### Computed gap between filled and empty levels, distance to the site's neighbours and substitution energy across antimony-doped crystals that contain phosphorus

We calculate gap between filled and empty levels, distance to the site's neighbours and substitution energy for 13 antimony-doped crystals that contain phosphorus with r2SCAN, using VASP 6.6.1, and list them below.

| crystal | crystal structure | defect | gap between filled and empty levels (eV) | mean distance to neighbours (Å) | substitution energy (eV) |
|---|---|---|---|---|---|
| AlGa2As2P | Imm2 | Sb-doped, cell of 30 atoms | 1.65 | 2.5944 | 0.8 |
| Al2GaIn2P5 | R3m | Sb-doped, cell of 30 atoms | 1.57 | 2.6133 | 0.8 |
| AlGa3P4 | P-4m2 | Sb-doped, cell of 32 atoms | 1.56 | 2.5546 | 1.1 |
| Al5As2P3 | R3m | Sb-doped, cell of 30 atoms | 1.30 | 2.5881 | 1.2 |
| BP | wurtzite | Sb-doped, cell of 72 atoms | 1.17 | 2.1633 | 2.7 |
| Be2SiGeP4 | I-4 | Sb-doped, cell of 32 atoms | 0.84 | 2.4363 | 1.5 |
| In3AsP2 | Pmm2 | Sb-doped, cell of 24 atoms | 0.47 | 2.7637 | 0.6 |
| In2AsP | Pmn2_1 | Sb-doped, cell of 32 atoms | 0.45 | 2.7742 | 0.5 |
| In6As5P | P3m1 | Sb-doped, cell of 48 atoms | 0.11 | 2.7631 | 0.5 |
| Ca3Zn2Cu2P4 | P-3m1 | Sb-doped, cell of 33 atoms | 0.07 | 2.5200 | 1.0 |
| CdSiP2 | I-42d | Sb-doped, cell of 32 atoms | 0.00 | 2.5741 | 2.3 |
| ZnSnP2 | I-42d | Sb-doped, cell of 32 atoms | 0.00 | 2.6088 | 1.4 |
| MgGeP2 | I-42d | Sb-doped, cell of 32 atoms | 0.00 | 2.5876 | 1.6 |

Averaged over the 4 crystals that contain aluminium, the gap between filled and empty levels is 1.52 eV. The others average 0.35 eV. Sorted by substitution energy, the crystals show no clear pattern in gap between filled and empty levels. All defects here carry no charge, and their energies assume exchange of atoms with the pure elements.